# Computed densities of states near the Fermi level of crystals that contain aluminium

For 11 crystals that contain aluminium, the table gives densities of states near the Fermi level. The values come from WC calculations run in FLEUR MaX-R8.1. The crystal structures were relaxed beforehand with r2SCAN. The mean atomic mass is not a calculated result. It follows from the formula.

| crystal | DOS within 0.2 eV of the Fermi level (states/eV per atom) | mean atomic mass (u) |
|---|---|---|
| Li6AlCu (P-6m2) | 0.38 | 16.5 |
| Al5Ni (C2/m) | 0.38 | 32.3 |
| ScAl2 (cubic Laves) | 0.64 | 33.0 |
| Al3Cu (P4/mmm) | 0.29 | 36.1 |
| AlCu (R-3m) | 0.31 | 45.3 |
| ZnAl (Fd-3m) | 0.35 | 46.2 |
| V5Al (Cmmm) | 1.01 | 46.9 |
| Al5Cd3 (P2/m) | 0.37 | 59.0 |
| AlInAs2 (P-3m1) | 0.38 | 72.9 |
| NbAlRu6 (P4/mmm) | 1.32 | 90.8 |
| Al3Au5 (Cmmm) | 0.24 | 133.2 |

The highest density of states near the Fermi level in the table belongs to NbAlRu6, at 1.32 states/eV per atom, and the lowest to Al3Au5, at 0.24 states/eV per atom. In this table, density of states near the Fermi level and mean atomic mass show no clear relation.